For 10 crystals of four elements, the Young's modulus, Poisson's ratio, Debye temperature and bulk modulus were calculated with MACE-MPA-0 using MACE, and the results are given below.

| crystal | structure | Young's modulus (GPa) | Poisson's ratio | elastic Debye temperature (K) | bulk modulus (GPa) |
|---|---|---|---|---|---|
| MnSnPN | P3m1 | 48 | 0.36 | 236.73 | 56.3 |
| Y2ScAg3O6 | C2/m | 85 | 0.36 | 315.88 | 98.9 |
| Al2B2Sb3P | Fmm2 | 71 | 0.35 | 289.21 | 77.5 |
| ZnCdSnO4 | Pmma | 123 | 0.34 | 376.61 | 128.3 |
| K3TaNb2O9 | Cm | 100 | 0.34 | 377.46 | 102.7 |
| Zn2GaAgTe4 | I-42m | 45 | 0.32 | 186.52 | 40.6 |
| FeCo3Ni3Pt | P4mm | 252 | 0.29 | 442.27 | 201.2 |
| LaGdTeO2 | P3m1 | 110 | 0.29 | 293.07 | 86.6 |
| AlGa2Sb2As | Imm2 | 69 | 0.28 | 258.90 | 52.9 |
| BaZrSeO2 | P4/mmm | 125 | 0.27 | 361.63 | 90.0 |

At 201.2 GPa, FeCo3Ni3Pt showed the highest bulk modulus of the table. Zn2GaAgTe4 showed the lowest bulk modulus, at 40.6 GPa. As a tendency, the Debye temperature was higher for crystals with a higher bulk modulus. MnSnPN and AlGa2Sb2As did not follow this tendency. MnSnPN had the higher bulk modulus of the two (56.3 GPa against 52.9 GPa), but its Debye temperature of 236.73 K was lower than the 258.90 K of AlGa2Sb2As.